Computed maximum zone-centre phonon frequency without LO shift and formation energy of crystals of three elements

The table lists the maximum zone-centre phonon frequency without LO shift and formation energy of 15 crystals of three elements, calculated with MACE-MPA-0 in MACE 0.3.16.

\begin{tabular}{lrrr}
\hline
crystal & structure & max. phonon at Γ, no LO shift (cm⁻¹) & formation energy (eV/atom) \\
\hline
Hf3Si3N8 & P-6 & 787.66 & -1.2311 \\
BaTi3O6 & P4/mmm & 728.36 & -2.7968 \\
ZrGeO3 & Amm2 & 581.77 & -2.4342 \\
Ni2SiGe & Pmn2\_1 & 354.77 & -0.4090 \\
Pt2SiGe & P2\_1/m & 351.88 & -0.5989 \\
Al2GaCo2 & P3m1 & 331.47 & -0.3962 \\
HfSn3S8 & R-3m & 323.60 & -0.6667 \\
ZnCo4Ge3 & R3 & 280.81 & -0.1668 \\
VGe2Sn & Pmm2 & 276.46 & 0.4174 \\
ScGa4Mo2 & I4/mmm & 262.11 & -0.3122 \\
Y2PCl3 & P4/mmm & 243.90 & -1.8790 \\
CoNiPd2 & Cm & 230.46 & 0.0441 \\
Al2Pd9Ge & P4/mmm & 224.57 & -0.5345 \\
LaMnCu & Imma & 176.06 & 0.0465 \\
Ta3Nb3Pb2 & Pmm2 & 152.26 & 0.1614 \\
\hline
\end{tabular}

The largest and smallest values of formation energy are found for VGe2Sn (0.4174 eV/atom) and BaTi3O6 (-2.7968 eV/atom) respectively. As a rule, the formation energy falls as the maximum zone-centre phonon frequency without LO shift rises, although individual crystals deviate. One exception is Ni2SiGe compared with Y2PCl3. Its maximum zone-centre phonon frequency without LO shift of 354.77 cm⁻¹ exceeds the 243.90 cm⁻¹ of Y2PCl3, while its formation energy of -0.4090 eV/atom is higher than the -1.8790 eV/atom of Y2PCl3.